**Band gap and effective electron mass of crystals that contain oxygen**

I run r2SCAN+D4 calculations in VASP 6.6.1 for 8 crystals that contain oxygen, and the table shows the resulting band gap and effective electron mass. For the structures, I rely on relaxations done with HSE06 before the present calculations. No calculation goes into the mean atomic mass. The formula fixes it.

| crystal | structure | mean atomic mass (u) | band gap (eV) | electron mass (mₑ) |
|---|---|---|---|---|
| GaInAg2O4 | P2/m | 58.0 | 0.78 | 0.32 |
| GaAgO2 | R-3m | 52.4 | 1.08 | 0.35 |
| In2O3 | R-3c | 55.5 | 1.82 | 0.19 |
| CaZnO2 | R-3m | 34.4 | 2.71 | 0.55 |
| GaInAg2O4 | P2/c | 58.0 | 0.83 | 0.32 |
| InAgO2 | R-3m | 63.7 | 0.72 | 0.32 |
| Sr4Cu4Se2SOF4 | I4mm | 55.4 | 1.08 | 0.36 |
| SrZnO2 | R-3m | 46.2 | 2.72 | 0.54 |

CaZnO2 has the largest effective electron mass in the table, 0.55 mₑ, and In2O3 the smallest, 0.19 mₑ. On the whole, the effective electron mass falls as the mean atomic mass rises: where the mean atomic mass is higher, the effective electron mass tends to be smaller. Compare InAgO2 with In2O3. The mean atomic mass is 63.7 u for InAgO2 and 55.5 u for In2O3. The effective electron mass is 0.32 mₑ and 0.19 mₑ. So InAgO2 has the higher mean atomic mass and yet the larger effective electron mass.